Comparing density of states near the Fermi level, density and volume per atom across crystals of space group P-4m2

For this part of the report we calculated the density of states near the Fermi level, density and volume per atom of 10 crystals of space group P-4m2 using r2SCAN in the unnamed code, and the results are collected in the table. Unlike the other columns, the mean atomic mass is taken from the formula and not from the calculations.

```
crystal     DOS within 0.2 eV of the Fermi level (states/eV per atom)  density (g/cm³)  volume per atom (Å³)  mean atomic mass (u)
TaPt2Mo5                                                          1.0             13.8                15.801                 131.4
Pt2WMo5                                                           0.9             14.1                15.507                 131.7
NiPd2RuGe2                                                        0.7             10.0                14.398                  86.3
TiAl2W5                                                           0.4             13.8                15.411                 127.6
Al2WMo5                                                           0.4              9.8                15.167                  89.7
VAl2Mo5                                                           0.3              8.2                14.874                  73.1
W7Mo                                                              0.3             17.8                16.101                 172.9
Ga2O3                                                             0.1              5.6                11.193                  37.5
Si2GeC                                                            0.1              3.9                15.079                  35.2
GeSn3                                                             0.0              5.6                32.049                 107.2
```

In general, the volume per atom and the mean atomic mass go up together, although not in every case. This does not hold for GeSn3 and Pt2WMo5, though: the volume per atom of GeSn3 is larger (32.049 Å³ compared with 15.507 Å³), yet its mean atomic mass is lower than that of Pt2WMo5 (107.2 u compared with 131.7 u). The largest volume per atom we found belongs to GeSn3, at 32.049 Å³. The smallest belongs to Ga2O3, at 11.193 Å³.